Mean nearest-neighbour distance, density and minimum direct gap of crystals that contain arsenic: calculated values

Using VASP 6.6.1 with r2SCAN0, I calculated the mean nearest-neighbour distance, density and minimum direct gap of 6 crystals that contain arsenic, and these are the values.

```
crystal                mean nearest-neighbour distance (Å)  density (g/cm³)  minimum direct gap (eV)
InAs (wurtzite)                                     2.6216             5.66                      1.5
AlInAsP (P3m1)                                      2.4653             4.32                      2.7
AlInSbAs (P3m1)                                     2.5474             4.97                      1.5
ZnSiSbAs (I2_12_12_1)                               2.4522             5.00                      1.9
InCdAsS (R3m)                                       2.5569             5.22                      1.9
CsNa2As (Heusler)                                   3.3167             3.75                      2.3
```

The minimum direct gap and the mean nearest-neighbour distance do not appear to be related in any clear way here. At the top of the range in mean nearest-neighbour distance is CsNa2As with 3.3167 Å, at the bottom ZnSiSbAs with 2.4522 Å.